## Density, net spin moment per atom and mean nearest-neighbour distance of crystals that contain molybdenum

We used VASP with rev-vdW-DF2 to calculate the density, net spin moment per atom and mean nearest-neighbour distance of 7 crystals that contain molybdenum. The table shows the values.

```
crystal     structure  density (g/cm³)  net moment per atom (μB)  mean nearest-neighbour distance (Å)
V2WMoTe8         P3m1             7.69                       0.1                                 2.72
ReMoSn2Te8       P3m1             7.58                       0.0                                 2.90
VMo3Te8         P-6m2             7.45                       0.1                                 2.72
V3MoTe2Se6         Pm             6.33                       0.1                                 2.53
VMoSe2S2         P3m1             5.43                       0.1                                 2.42
TiReMo2S8       P-6m2             5.23                       0.0                                 2.41
MoCl3            C2/m             3.80                       0.2                                 2.40
```

The largest mean nearest-neighbour distance in the table is that of ReMoSn2Te8, 2.90 Å. The smallest is that of MoCl3, 2.40 Å. In general, a larger mean nearest-neighbour distance goes with a higher density, with some exceptions. The tendency does not hold for ReMoSn2Te8 and V2WMoTe8. Although the mean nearest-neighbour distance of ReMoSn2Te8 is larger (2.90 Å against 2.72 Å), its density is lower (7.58 g/cm³ against 7.69 g/cm³).